## Crystals that contain bromine and their calculated volume per atom and net spin moment per atom

The table lists the volume per atom and net spin moment per atom of 15 crystals that contain bromine. All values were calculated with PBE+U in VASP.

| crystal | volume per atom (Å³) | net moment per atom (μB) |
|---|---|---|
| Cs3Gd2Br9 (R-3c) | 41.0 | 1.0 |
| Eu3AsBr3 (I4_132) | 35.8 | 3.0 |
| Na3GdBr6 (P2_1/c) | 31.4 | 0.7 |
| GdAg3Br6 (R-3) | 30.1 | 0.7 |
| EuBrCl (Pnma) | 27.9 | 2.3 |
| Li3GdBr6 (C2/c) | 27.8 | 0.7 |
| GdSBr (P2_1/c) | 27.4 | 0.0 |
| Eu6BrCl3O4 (Pmn2_1) | 26.2 | 3.0 |
| Gd3Si2S8Br (C2/c) | 22.9 | 1.5 |
| GdCdBrO2 (P2_1/m) | 22.6 | 1.4 |
| GdMoBrO4 (P-1) | 18.9 | 1.0 |
| Eu2BBrO3 (P2_1/c) | 18.5 | 2.0 |
| EuPb6Br2F12 (P-6) | 18.5 | 0.3 |
| Gd3WBr3O6 (P6_3/m) | 16.6 | 1.6 |
| Gd3Si2BrO8 (Ima2) | 14.6 | 1.5 |

The mean net spin moment per atom is 1.0 μB for the 10 crystals that contain gadolinium. It is 2.1 μB for all other crystals. No clear link between the net spin moment per atom and the volume per atom appears in this table.